**Calculated maximum shift of a host atom, outward shift of the neighbours and gap between filled and empty levels for point defects in crystals that contain scandium**

Using Quantum ESPRESSO 7.5 with PBE, the maximum shift of a host atom, outward shift of the neighbours and gap between filled and empty levels were calculated for 8 point defects in crystals that contain scandium, and the results are collected in the table below.

```
crystal    crystal structure                                             defect  max. shift of a host atom (Å)  mean outward shift of neighbours (Å)  gap between filled and empty levels (eV)
YSc3Al2N6               P3m1          N vacancy (site 5 of 6), cell of 47 atoms                            0.1                                 0.066                                      0.00
ScN                rock salt                       Sc vacancy, cell of 31 atoms                            0.1                                 0.128                                      0.00
YScAlN3                 P3m1                 Y-on-Sc antisite, cell of 24 atoms                            0.1                                 0.063                                      0.35
ScNbO4                Pmc2_1          O vacancy (site 4 of 4), cell of 23 atoms                            0.1                                 0.016                                      0.48
Sc3Al2N5                R-3m  Al-on-Sc antisite (site 2 of 2), cell of 40 atoms                            0.1                                -0.068                                      0.72
ScInO3              P6_3/mmc                In-on-Sc antisite, cell of 30 atoms                            0.1                                 0.047                                      2.13
ScAl3O6                   Cm         O vacancy (next to 3 Al), cell of 29 atoms                            0.2                                -0.099                                      2.86
Sc2AsPO8               I-4m2  As-on-Sc antisite (site 2 of 2), cell of 36 atoms                            0.1                                 0.034                                      2.96
```

If the table is split, the 4 crystals that contain oxygen give a mean gap between filled and empty levels of 2.11 eV, and the remaining crystals give 0.27 eV. On the whole, the outward shift of the neighbours tends to be smaller where the gap between filled and empty levels is larger. An exception is the In-on-Sc antisite in ScInO3: its gap between filled and empty levels is larger than that of the O vacancy in ScNbO4 (2.13 eV against 0.48 eV), yet its outward shift of the neighbours is larger (0.047 Å against 0.016 Å). A further exception is the As-on-Sc antisite in Sc2AsPO8. Its gap between filled and empty levels is larger than that of the Al-on-Sc antisite in Sc3Al2N5 (2.96 eV compared with 0.72 eV), yet its outward shift of the neighbours (0.034 Å) is larger than that of the Al-on-Sc antisite in Sc3Al2N5 (-0.068 Å).